Here the electron affinity, mean nearest-neighbour distance, surface energy and band gap of 19 films with (010) faces are shown. Each value was calculated in VASP, with r2SCAN as the method.

| crystal | crystal structure | film | electron affinity (eV) | mean nearest-neighbour distance (Å) | surface energy (J/m²) | band gap (eV) |
|---|---|---|---|---|---|---|
| GaIn3Sb2As2(010) | Cm | 11.0 Å | 4.1 | 2.60 | 0.50 | 0.769 |
| Al5SbAs3P(010) | Cm | 4.1 Å | 3.6 | 2.37 | 0.65 | 2.271 |
| PbTe(010) | NiAs type | 11.6 Å | 4.2 | 3.18 | 0.31 | 0.664 |
| AlGa3As3P(010) | Cm | 6.0 Å | 4.9 | 2.39 | 0.84 | 0.591 |
| GaAlSb2(010) | Pmc2_1 | 15.0 Å | 4.0 | 2.65 | 0.57 | 0.855 |
| ZnCdSe2(010) | Pmc2_1 | 14.4 Å | 4.1 | 2.50 | 0.36 | 1.724 |
| CaCl2(010) | Pnnm | 9.7 Å | 2.2 | 2.70 | 0.32 | 5.946 |
| Al4SbAs3(010) | Cm | 10.3 Å | 4.4 | 2.46 | 0.76 | 1.022 |
| NbAlO4(010) | P2_12_12 | 7.4 Å | 4.0 | 1.86 | 1.41 | 2.708 |
| Sc4InN5(010) | Immm | 9.0 Å | 2.9 | 2.22 | 1.25 | 1.129 |
| HfO2(010) | P2_1/c | 10.3 Å | 1.5 | 2.02 | 2.90 | 2.266 |
| MgZn2CdS4(010) | Cm | 3.9 Å | 3.1 | 2.29 | 0.42 | 3.453 |
| Ge6TeSe5(010) | Cm | 5.9 Å | 4.2 | 2.44 | 0.32 | 1.117 |
| Al2GaSb2As(010) | Imm2 | 6.4 Å | 4.8 | 2.54 | 0.73 | 0.379 |
| Al2GaInSb4(010) | Cm | 8.8 Å | 4.0 | 2.68 | 0.55 | 0.987 |
| AlGa2InP4(010) | Cm | 9.8 Å | 3.8 | 2.36 | 0.76 | 1.901 |
| Ge2SnN4(010) | P2_1/m | 8.0 Å | 5.5 | 1.84 | 1.93 | 0.494 |
| BiSI(010) | Pnma | 6.3 Å | 4.0 | 2.70 | 0.39 | 1.776 |
| YAl2GaN4(010) | C2/m | 6.1 Å | 2.4 | 1.90 | 1.88 | 1.427 |

When the crystals are compared in pairs, the one with the larger band gap usually has the smaller electron affinity. An exception to this tendency is formed by NbAlO4(010) and YAl2GaN4(010). The band gap of NbAlO4(010) is larger (2.708 eV against 1.427 eV), yet its electron affinity (4.0 eV) is larger than that of YAl2GaN4(010) (2.4 eV).